**Computed Fermi velocity and density of states near the Fermi level of crystals that contain silver**

Calculations with LDA, performed in VASP, yield the Fermi velocity and density of states near the Fermi level of the 10 crystals that contain silver listed below. All calculations use structures relaxed beforehand with PBE. Mean atomic masses are included for reference. They are fixed by the formula and are not calculated quantities.

| crystal | mean atomic mass (u) | mean Fermi velocity (×10⁵ m/s) | DOS within 0.2 eV of the Fermi level (states/eV per atom) |
|---|---|---|---|
| Cu2AgSn (Heusler) | 88.42 | 11.6 | 0.23 |
| AlAg (R-3m) | 67.43 | 10.3 | 0.34 |
| Ag3Pd (I4/mmm) | 107.51 | 9.9 | 0.30 |
| ZnAgPt2 (P4/mmm) | 140.85 | 9.0 | 0.35 |
| NiCuAgSn (F-43m) | 87.20 | 8.1 | 0.41 |
| GaNiAgPd (Cm) | 85.68 | 5.2 | 0.51 |
| ScAg2 (I4/mmm) | 86.90 | 4.9 | 0.43 |
| ZnNiAgPd (Cm) | 84.59 | 4.3 | 0.63 |
| CoAg3 (P-6m2) | 95.64 | 3.8 | 0.89 |
| FeAg (R-3m) | 81.86 | 3.6 | 1.00 |

The Fermi velocity and the density of states near the Fermi level tend to move in opposite directions across the table. The tendency does not hold for AlAg and Ag3Pd. With a Fermi velocity of 10.3 ×10⁵ m/s, AlAg exceeds Ag3Pd (9.9 ×10⁵ m/s), but the density of states near the Fermi level of AlAg, 0.34 states/eV per atom, is higher than that of Ag3Pd, 0.30 states/eV per atom. Of all crystals listed, Cu2AgSn has the highest Fermi velocity (11.6 ×10⁵ m/s) and FeAg the lowest (3.6 ×10⁵ m/s).